### Net spin moment per atom and density of states near the Fermi level of films with (10-11) faces

This brief collects calculated values of net spin moment per atom and density of states near the Fermi level for 6 films with (10-11) faces. All calculations were done with PBE in VASP.

| crystal | crystal structure | film | net moment per atom (μB) | DOS within 0.2 eV of the Fermi level (states/eV per atom) |
|---|---|---|---|---|
| Ni4Pd(10-11) | R-3m | 4.5 Å | 0.7 | 1.893 |
| NiPd(10-11) | R-3m | 4.6 Å | 0.5 | 1.825 |
| Ni2Cu3(10-11) | R-3m | 6.5 Å | 0.2 | 0.850 |
| VNi2S2(10-11) | – | 8 Å, V at the surface | 0.3 | 0.821 |
| AlCo(10-11) | R-3m | 9.3 Å | 0.6 | 0.676 |
| CrNi2S2(10-11) | – | 8 Å, Cr at the surface | 0.6 | 0.588 |

The net spin moment per atom ranges from 0.2 μB for Ni2Cu3(10-11) to 0.7 μB for Ni4Pd(10-11). The density of states near the Fermi level does not follow the net spin moment per atom in any clear way across this set.